# Table of calculated maximum gap near the Fermi level, defect formation energy and maximum shift of a host atom for point defects in crystals that contain zinc

This section reports calculated maximum gap near the Fermi level, defect formation energy and maximum shift of a host atom for 15 point defects in crystals that contain zinc. All values were obtained with r2SCAN+D3(BJ)-ATM as implemented in the unnamed plane-wave code.

| crystal | crystal structure | defect | max. gap near the Fermi level (eV) | defect formation energy (eV) | max. shift of a host atom (Å) |
|---|---|---|---|---|---|
| Mg2ZnO3 | P-3m1 | Zn vacancy, cell of 23 atoms | 4.2 | 6.1 | 0.1 |
| ZnS | P6_3mc | Zn interstitial, cell of 33 atoms | 1.2 | 3.5 | 0.2 |
| Zn2CdO3 | P6_3mc | O vacancy (next to 3 Cd and 1 Zn), cell of 47 atoms | 0.6 | 2.3 | 0.3 |
| MgZnSi2N4 | Pc | Si vacancy (site 1 of 2), cell of 31 atoms | 2.4 | 11.5 | 0.3 |
| Mg2ZnCdO4 | Pmm2 | O vacancy (site 1 of 4), cell of 31 atoms | 2.0 | 5.2 | 0.3 |
| Zn2BiSbO6 | R-3 | Zn vacancy, cell of 39 atoms | 2.7 | 4.9 | 0.3 |
| ScZnAlO4 | R3m | O vacancy (next to 3 Sc and 1 Zn), −3% biaxial strain in the (0001) plane, cell of 27 atoms | 2.5 | 6.0 | 0.4 |
| Mg5Zn2O7 | C2/m | O vacancy (next to 3 Mg and 3 Zn), cell of 55 atoms | 2.9 | 5.8 | 0.4 |
| Zn3TeO6 | R3 | Te vacancy, cell of 39 atoms | 1.5 | 12.3 | 0.4 |
| Zn2Cd3Te3S2 | R3m | S-on-Te antisite (next to 4 Cd), cell of 30 atoms | 0.6 | -0.9 | 0.4 |
| ZnSn3O4 | P-1 | Sn vacancy (site 2 of 3), cell of 31 atoms | 1.3 | 2.5 | 0.5 |
| Zn5Cd2Se2S5 | R3m | O interstitial, cell of 43 atoms | 1.8 | 0.3 | 0.6 |
| Mg4ZnHgSe2S4 | Cm | Mg vacancy (site 3 of 4), cell of 23 atoms | 1.4 | 4.8 | 0.8 |
| Zn5CdTeSe5 | Cm | Se interstitial, cell of 37 atoms | 1.5 | 1.9 | 1.0 |
| Mg2Zn4Te5Se | P3m1 | Te vacancy (site 4 of 5), cell of 35 atoms | 1.4 | 3.6 | 1.1 |

The highest defect formation energy in the table belongs to the Te vacancy in Zn3TeO6 (12.3 eV), the lowest to the S-on-Te antisite in Zn2Cd3Te3S2 (-0.9 eV). There is a general tendency for the defect formation energy to be higher in crystals with a larger maximum gap near the Fermi level.

One departure from the trend concerns the Zn vacancy in Zn2BiSbO6 and the Te vacancy in Zn3TeO6. With a maximum gap near the Fermi level of 2.7 eV, the Zn vacancy in Zn2BiSbO6 lies above the Te vacancy in Zn3TeO6 at 1.5 eV, but its defect formation energy, 4.9 eV, is lower than that of the Te vacancy in Zn3TeO6, 12.3 eV. The 5 crystals that contain cadmium have a mean defect formation energy of 1.8 eV, compared with 6.1 eV for the remaining ones.

Defect energies are stated for neutral defects, with atoms exchanged with the pure elements.